# Table: change in volume per atom and distance to the site's neighbours, gallium-doped crystals

The table lists change in volume per atom and distance to the site's neighbours for 13 gallium-doped crystals, all calculated with MACE-MPA-0+D3(BJ) in MACE.

```
crystal      crystal structure                                                               defect  change in volume (%)  mean distance to neighbours (Å)
MgO                   wurtzite                                           Ga-doped, cell of 36 atoms                 0.993                             1.90
BeCdGe2P4                  I-4                                           Ga-doped, cell of 40 atoms                 0.206                             2.37
GeO2                        C2                                           Ga-doped, cell of 24 atoms                 4.444                             1.84
CaCdO2                  P4/mmm  Ga-doped, +3.6% biaxial strain in the (001) plane, cell of 32 atoms                −0.708                             2.14
Mg2SiSnO6                   R3                                           Ga-doped, cell of 40 atoms                 2.234                             2.01
MgZnSe2                    R3m                                           Ga-doped, cell of 28 atoms                −1.828                             2.45
VCr2AlO6                    R3                                           Ga-doped, cell of 40 atoms                 0.831                             2.01
AlIn3N4                     Pm                                           Ga-doped, cell of 32 atoms                 0.603                             2.00
MoSe2                 P6_3/mmc                                           Ga-doped, cell of 24 atoms                 0.222                             2.56
MgZnO2                    P3m1                                           Ga-doped, cell of 32 atoms                 0.607                             1.89
Ti3Si3N8                   P-6                                           Ga-doped, cell of 42 atoms                 1.352                             1.91
Zn3CdHg2Te6               P3m1                                           Ga-doped, cell of 36 atoms                 0.099                             2.73
MgTe                    I4/mmm  Ga-doped, +1.5% biaxial strain in the (001) plane, cell of 32 atoms                −0.131                             2.93
```

Where the change in volume per atom is larger, the distance to the site's neighbours tends to be smaller. Compare Ga-doped Mg2SiSnO6 with Ga-doped MgZnO2: Ga-doped Mg2SiSnO6 has the larger change in volume per atom (2.234 % against 0.607 %) but the larger distance to the site's neighbours (2.01 Å against 1.89 Å). Ga-doped MgTe has the largest distance to the site's neighbours, at 2.93 Å. Ga-doped GeO2 has the smallest, at 1.84 Å.